**Calculated distance to the site's neighbours, density of states near the Fermi level, substitution energy and change in volume per atom of antimony-doped crystals**

Calculated values of the distance to the site's neighbours, density of states near the Fermi level, substitution energy and change in volume per atom are reported here for 10 antimony-doped crystals. All calculations used r2SCAN as implemented in the unnamed code.

```
crystal	crystal structure	defect	mean distance to neighbours (Å)	DOS within 0.4 eV of the Fermi level (states/eV per atom)	substitution energy (eV)	change in volume (%)
Zr3Ti3SiGe2	P-62m	Sb-doped, cell of 54 atoms	2.8788	0.627	0.081	0.8
SiGe4Sn3	P-43m	Sb-doped, cell of 32 atoms	2.6815	0.137	0.764	0.9
Zr5Si3	P6_3/mcm	Sb-doped, cell of 48 atoms	3.0054	0.492	0.351	0.9
Si2GeSnC2	P3m1	Sb-doped, cell of 54 atoms	2.4394	0.111	1.665	1.0
Nb3Si	Pm-3n	Sb-doped, cell of 32 atoms	2.9371	0.991	0.319	1.5
Hf5Si3	P6_3/mcm	Sb-doped, cell of 32 atoms	2.9642	0.474	0.910	1.5
Nb5Si3	P6_3/mcm	Sb-doped, cell of 32 atoms	2.8908	0.569	1.406	1.7
RhGe	P2_13	Sb-doped, cell of 32 atoms	2.9121	0.257	0.683	2.1
NiPtIr2Si4	Pm	Sb-doped, cell of 32 atoms	2.6595	0.236	1.686	2.2
TiTaSi4	Amm2	Sb-doped, cell of 30 atoms	2.7780	0.422	2.327	3.0
```

In terms of change in volume per atom, Sb-doped TiTaSi4 (3.0 %) and Sb-doped Zr3Ti3SiGe2 (0.8 %) mark the two ends of the range. Crystals with a higher substitution energy tend to have a larger change in volume per atom as well. The tendency does not hold for Sb-doped Si2GeSnC2 and Sb-doped RhGe. Although Sb-doped Si2GeSnC2 has a higher substitution energy (1.665 eV, against 0.683 eV for Sb-doped RhGe), its change in volume per atom of 1.0 % is smaller than the 2.1 % of Sb-doped RhGe. A further exception concerns Sb-doped SiGe4Sn3 and Sb-doped Nb3Si. Sb-doped SiGe4Sn3 has the higher substitution energy (0.764 eV against 0.319 eV), yet its change in volume per atom (0.9 %) is smaller than that of Sb-doped Nb3Si (1.5 %). Although their substitution energy is almost equal, at 1.665 eV for Sb-doped Si2GeSnC2 and 1.686 eV for Sb-doped NiPtIr2Si4, the two differ markedly in change in volume per atom: 1.0 % against 2.2 %. The defects considered are neutral. Their energies are given for exchange of atoms with the pure elements.